The table lists the maximum zone-centre phonon frequency without LO shift, elastic constant C44 and elastic constant C12 of 13 crystals of space group R3m, calculated with PET-OMat-S+D3(BJ) in UPET.

| crystal | max. phonon at Γ, no LO shift (cm⁻¹) | C44 (GPa) | C12 (GPa) |
|---|---|---|---|
| HgPbTe2 | 135.89 | 4.9 | 15.0 |
| CdPbTe2 | 165.99 | 5.1 | 10.9 |
| InTe | 200.96 | 10.7 | 18.5 |
| In7Sb3As4 | 212.85 | 16.5 | 34.5 |
| Hg5TeSe2S2 | 259.23 | 10.0 | 38.1 |
| GaInSe3 | 281.39 | 9.8 | 32.6 |
| Ti2InNi2P | 335.20 | 74.2 | 100.8 |
| Zn3Cd2SeS4 | 335.28 | 19.1 | 49.9 |
| AlIn3Sb3P | 362.46 | 19.4 | 33.1 |
| Al4GaAs5 | 388.50 | 35.4 | 45.8 |
| YScN2 | 592.80 | 29.4 | 99.6 |
| ZnBe3Te2S2 | 618.90 | 38.0 | 44.1 |
| ZnSiN2 | 1011.51 | 76.9 | 108.6 |

Of all entries, ZnSiN2 has the highest maximum zone-centre phonon frequency without LO shift (1011.51 cm⁻¹) and HgPbTe2 the lowest (135.89 cm⁻¹). The maximum zone-centre phonon frequency without LO shift mostly rises with the elastic constant C44: a higher elastic constant C44 tends to mean a higher maximum zone-centre phonon frequency without LO shift. Ti2InNi2P and YScN2 run against this: Ti2InNi2P has the higher elastic constant C44 (74.2 GPa against 29.4 GPa), yet its maximum zone-centre phonon frequency without LO shift is lower (335.20 cm⁻¹ against 592.80 cm⁻¹).